**Crystals of space group Im-3m that contain rhodium, computed formation energy, maximum atomic spin moment and lattice parameter a**

The table lists the formation energy, maximum atomic spin moment and lattice parameter a of 6 crystals of space group Im-3m that contain rhodium, calculated with PBE in VASP 6.6.1. The mean atomic mass is not a calculated result. It follows from the formula.

```
crystal      formation energy (eV/atom)  max. spin moment of an atom (μB)  a (Å)  mean atomic mass (u)
La4Ni6RhSb6                      −0.611                              0.00   8.88                 102.4
Mg4Ni6RhP6                       −0.604                              0.00   7.64                  43.4
Y6V4Rh13                         −0.550                              0.90   9.37                  90.2
La4Ni6Rh6Si                      −0.440                              0.30   8.27                  91.4
La6Co13Rh4                       −0.048                              1.47   9.19                  87.4
NiRh7                             0.321                              0.47   6.09                  97.4
```

A higher formation energy mostly goes with a larger maximum atomic spin moment in this table. One case against the trend: for La4Ni6Rh6Si the formation energy is −0.440 eV/atom and the maximum atomic spin moment is 0.30 μB, for Y6V4Rh13 the formation energy is −0.550 eV/atom and the maximum atomic spin moment is 0.90 μB. The higher formation energy here comes with the smaller maximum atomic spin moment.